### Crystals of space group P4/nmm that contain oxygen: band gap, density and lattice parameter a

Listed below are the band gap, density and lattice parameter a of 9 crystals of space group P4/nmm that contain oxygen, as calculated with LDA in the unnamed plane-wave code. Mean atomic masses are derived from the formulas and do not come from the calculations.

\begin{tabular}{lrrrr}
\hline
crystal & band gap (eV) & density (g/cm³) & mean atomic mass (u) & a (Å) \\
\hline
ZrSO & 0.55 & 5.9 & 46 & 3.543 \\
LiLaSO & 3.02 & 4.9 & 48 & 3.938 \\
LiTlSO & 0.00 & 7.1 & 65 & 3.869 \\
LiBiSO & 1.49 & 7.0 & 66 & 3.849 \\
SnO & 0.00 & 6.8 & 67 & 3.767 \\
LaFeAsO & 0.00 & 7.3 & 71 & 3.932 \\
LaBiS2O & 0.80 & 6.5 & 86 & 3.975 \\
LaBiSe2O & 0.69 & 7.3 & 104 & 4.063 \\
LaBiTe2O & 0.47 & 7.4 & 124 & 4.222 \\
\hline
\end{tabular}

Of all entries, LaBiTe2O has the largest lattice parameter a (4.222 Å) and ZrSO the smallest (3.543 Å). As a tendency, mean atomic mass and lattice parameter a rise together. Entries with a higher mean atomic mass generally show a larger lattice parameter a. Not every pair follows this. SnO has a higher mean atomic mass than LiLaSO, 67 u against 48 u, yet its lattice parameter a is smaller: 3.767 Å against 3.938 Å.

Some of these crystals exist only on paper. The calculations do not tell whether all of them can be made.